The following table gathers the density and effective electron mass of 14 crystals of space group P1. All values come from calculations with r2SCAN, carried out in VASP.

\begin{tabular}{lrr}
\hline
crystal & density (g/cm³) & electron mass (mₑ) \\
\hline
Cd4SiGe3As4P4 & 4.9 & 0.074 \\
Cd4TeSeS2 & 5.2 & 0.115 \\
MgZn3Cd2O6 & 5.6 & 0.186 \\
ZrZn4SiGeSnN8 & 5.8 & 0.273 \\
Zn3CdSi2Ge2O12 & 6.4 & 0.279 \\
Be2SiSnSbAs3 & 4.8 & 0.285 \\
Mg3CdSi2Ge2N8 & 4.5 & 0.298 \\
SiGe3N4O2 & 4.2 & 0.373 \\
Zr2Zn4SiGeN8 & 5.6 & 0.385 \\
Rb8SiGeO8 & 4.1 & 0.425 \\
Mg3ZnCl8 & 2.1 & 0.484 \\
Si11GeN16 & 3.4 & 0.605 \\
Si2Sn2Se7S & 4.2 & 0.851 \\
Zn4PC4N7 & 3.2 & 1.320 \\
\hline
\end{tabular}

We can see a general tendency here: where the effective electron mass is larger, the density is mostly lower. Looking closely, Zn3CdSi2Ge2O12 and Cd4SiGe3As4P4 do not fit the pattern. The effective electron mass is 0.279 mₑ for Zn3CdSi2Ge2O12 and 0.074 mₑ for Cd4SiGe3As4P4, while the density is 6.4 g/cm³ for Zn3CdSi2Ge2O12 and 4.9 g/cm³ for Cd4SiGe3As4P4, so the density of Zn3CdSi2Ge2O12 is higher. The crystals Zr2Zn4SiGeN8 and Be2SiSnSbAs3 also go against the tendency. With 0.385 mₑ against 0.285 mₑ, Zr2Zn4SiGeN8 has the larger effective electron mass of the two, but its density (5.6 g/cm³) is higher than the 4.8 g/cm³ of Be2SiSnSbAs3. For the 5 crystals that contain cadmium, the mean effective electron mass is 0.190 mₑ, and for all the others it is 0.556 mₑ.